## Calculated minimum direct gap and mean nearest-neighbour distance of crystals of space group I4/mcm that contain fluorine

The table below lists the minimum direct gap and mean nearest-neighbour distance of 11 crystals of space group I4/mcm that contain fluorine. All values were calculated with PBEsol in VASP.

<table>
<tr><th>crystal</th><th>minimum direct gap (eV)</th><th>mean nearest-neighbour distance (Å)</th></tr>
<tr><td>KAgF4</td><td>1.87</td><td>2.05</td></tr>
<tr><td>KAuF4</td><td>2.37</td><td>2.06</td></tr>
<tr><td>Tl3SeO4F</td><td>2.69</td><td>2.16</td></tr>
<tr><td>KBrF4</td><td>3.25</td><td>2.05</td></tr>
<tr><td>Na3SeO4F</td><td>3.54</td><td>2.00</td></tr>
<tr><td>K3SeO4F</td><td>4.07</td><td>2.13</td></tr>
<tr><td>AlTlF4</td><td>4.12</td><td>1.99</td></tr>
<tr><td>CsHF2</td><td>6.57</td><td>1.63</td></tr>
<tr><td>NaHF2</td><td>6.95</td><td>1.47</td></tr>
<tr><td>KHF2</td><td>7.12</td><td>1.55</td></tr>
<tr><td>LiHF2</td><td>8.05</td><td>1.41</td></tr>
</table>

Of all the crystals in the table, LiHF2 has the largest minimum direct gap, 8.05 eV, and KAgF4 has the smallest, 1.87 eV. There is a tendency here: a larger minimum direct gap usually goes along with a smaller mean nearest-neighbour distance. K3SeO4F and KAgF4 go against this. With 4.07 eV, K3SeO4F has the larger minimum direct gap (for KAgF4 it is 1.87 eV), but the mean nearest-neighbour distance of K3SeO4F, 2.13 Å, is larger than that of KAgF4, 2.05 Å. For LiHF2 8.05 eV, NaHF2 6.95 eV, KHF2 7.12 eV, where one element moves down its group and the rest stays the same, the minimum direct gap does not follow a single direction.

One caution: these calculations can't show whether every crystal here can be made. Some are only known on paper.